The table below lists the change in volume per atom, distance to the site's neighbours and maximum gap near the Fermi level of 12 point defects in crystals that contain tellurium, all calculated with PBE in GPAW 26.7.0.

| crystal | crystal structure | defect | change in volume (%) | mean distance to neighbours (Å) | max. gap near the Fermi level (eV) |
|---|---|---|---|---|---|
| KLiTe | P4/nmm | I-doped, −1% biaxial strain in the (001) plane, cell of 24 atoms | 4.59 | 3.0324 | 2.1 |
| WTeO6 | R-3 | Nb-doped, +1% biaxial strain in the (0001) plane, cell of 32 atoms | 1.02 | 1.9592 | 1.6 |
| Na2Te | Pnma | P-doped, cell of 24 atoms | -2.56 | 3.1364 | 1.2 |
| ZnTe | I-4m2 | 25% Cl, +1.2% biaxial strain in the (001) plane | -0.09 | 2.6715 | 0.9 |
| ZnCdTe2 | R3m | Ag-doped, cell of 28 atoms | 0.31 | 2.7980 | 0.7 |
| ZnCdTeSe | R3m | Cl-doped, cell of 28 atoms | 1.70 | 2.7878 | 0.6 |
| Tl3SbTe3 | R3m | 8.33% Zn | 0.70 | 3.8893 | 0.5 |
| CdTe | zinc blende | In-doped, cell of 32 atoms | 1.40 | 2.9411 | 0.5 |
| Pb2TeS | R-3m | 14.3% Se, −1.5% biaxial strain in the (0001) plane | 0.98 | 3.0892 | 0.3 |
| Te2Se | C2 | P-doped, cell of 27 atoms | -2.47 | 2.4618 | 0.3 |
| SnPb2TeS2 | P3m1 | Bi-doped, cell of 24 atoms | 2.21 | 3.1593 | 0.2 |
| RbCuTe | P4/nmm | 12.5% Zn, +1% biaxial strain in the (001) plane | 0.18 | 2.7973 | 0.2 |

We looked for a link between the change in volume per atom and the distance to the site's neighbours, but in this table there is no clear one. Of all the crystals in the table, I-doped KLiTe has the largest change in volume per atom (4.59 %) and P-doped Na2Te the smallest (-2.56 %).